For 12 films with (11-20) faces that contain copper, the work function, surface energy and mean nearest-neighbour distance below were calculated with PBE in GPAW 26.7.0.

| crystal | crystal structure | film | work function (eV) | surface energy (J/m²) | mean nearest-neighbour distance (Å) |
|---|---|---|---|---|---|
| TiCu(11-20) | WC type | 6.8 Å | 3.56 | 1.577 | 2.608 |
| CoCu(11-20) | R-3m | 5.0 Å | 4.41 | 1.946 | 2.403 |
| BaGaCu2(11-20) | R-3m | 8.7 Å | 3.04 | 0.741 | 2.672 |
| AlCu(11-20) | WC type | 5.6 Å | 4.03 | 1.115 | 2.482 |
| FeCuSe2(11-20) | P3m1 | 5.9 Å | 5.31 | 0.132 | 2.340 |
| CrCuS2(11-20) | R3m | 7.0 Å | 4.86 | 0.590 | 2.261 |
| TiAlCu(11-20) | P3m1 | 6.9 Å | 3.72 | 1.394 | 2.591 |
| CdCu2Sn(11-20) | P-6m2 | 8.4 Å | 4.29 | 0.740 | 2.585 |
| TaCu(11-20) | R-3m | 7.0 Å | 3.69 | 1.918 | 2.623 |
| CuSi2P3(11-20) | P3m1 | 5.6 Å | 5.13 | 0.463 | 2.239 |
| GaCuTe2(11-20) | R-3m | 6.1 Å | 4.65 | 0.390 | 2.671 |
| AlCuTe2(11-20) | R-3m | 6.0 Å | 4.49 | 0.484 | 2.734 |

The work function ranges from 3.04 eV for BaGaCu2(11-20) to 5.31 eV for FeCuSe2(11-20). As a rule, a higher surface energy goes with a smaller work function in this table. CoCu(11-20) runs against this: its surface energy is higher than that of BaGaCu2(11-20) (1.946 J/m² against 0.741 J/m²), but its work function is larger (4.41 eV against 3.04 eV).